The maximum atomic spin moment and gap between filled and empty levels of point defects in crystals that contain silicon

What follows is a table of 6 point defects in crystals that contain silicon with their maximum atomic spin moment and gap between filled and empty levels, each value calculated with PBEsol in VASP. The crystal structures themselves had been relaxed beforehand with PBE.

| crystal | crystal structure | defect | max. spin moment of an atom (μB) | gap between filled and empty levels (eV) |
|---|---|---|---|---|
| Si3GeO8 | C2/m | Ag-doped, cell of 36 atoms | 0.36 | 0.34 |
| ZrSiO4 | I4_1/a | Zr vacancy, cell of 23 atoms | 0.47 | 0.00 |
| SiO2 | P1 | Al-doped, cell of 48 atoms | 0.28 | 0.09 |
| Si3N4 | I-43d | Si-on-N antisite, cell of 28 atoms | 0.23 | 0.26 |
| Si2GeO6 | C2 | 25% Al | 0.15 | 0.00 |
| Ge2SiN4 | R3m | Ge vacancy (6-fold site), cell of 27 atoms | 0.47 | 0.00 |

I looked for a link between the gap between filled and empty levels and the maximum atomic spin moment, but within this table there is none that stands out.